This step of the workflow collects the formation energy, density of states near the Fermi level and density of 12 crystals that contain cadmium, each calculated with rev-vdW-DF2 using VASP.

```
crystal       structure  formation energy (eV/atom)  DOS within 0.2 eV of the Fermi level (states/eV per atom)  density (g/cm³)
Mg2CdGeS4            Cm                      -1.034                                                       0.02              3.9
CdSiAsF            P3m1                      -0.488                                                       0.34              4.7
Cd2Si2As3Br3         Cm                      -0.305                                                       0.17              5.2
Mg2CdGeSe4           Cm                      -0.821                                                       0.04              5.2
CdSnTeS          Pmn2_1                      -0.322                                                       0.07              5.3
CdPbTeSe          P-6m2                      -0.261                                                       0.06              5.7
CdSiGe2Te5         P3m1                      -0.039                                                       0.60              6.3
CdPbPCl            P3m1                      -0.211                                                       0.26              6.3
CdPbSbCl           P3m1                      -0.166                                                       0.35              6.4
CdPbAsCl           P3m1                      -0.219                                                       0.24              6.5
Cd4SnTe4Se          R3m                      -0.327                                                       0.23              6.9
CdPbSe2            P4mm                      -0.307                                                       0.17              7.1
```

As a general tendency, the formation energy and the density of states near the Fermi level rise together: crystals whose formation energy is higher usually have a higher density of states near the Fermi level. This does not hold for CdPbTeSe and CdSiAsF. Although CdPbTeSe has the higher formation energy of the two (-0.261 eV/atom against -0.488 eV/atom), its density of states near the Fermi level is lower, at 0.06 states/eV per atom against 0.34 states/eV per atom. The 3 crystals that contain silicon have a mean density of states near the Fermi level of 0.37 states/eV per atom, against 0.16 states/eV per atom for the rest. The density of states near the Fermi level ranges from 0.02 states/eV per atom for Mg2CdGeS4 to 0.60 states/eV per atom for CdSiGe2Te5.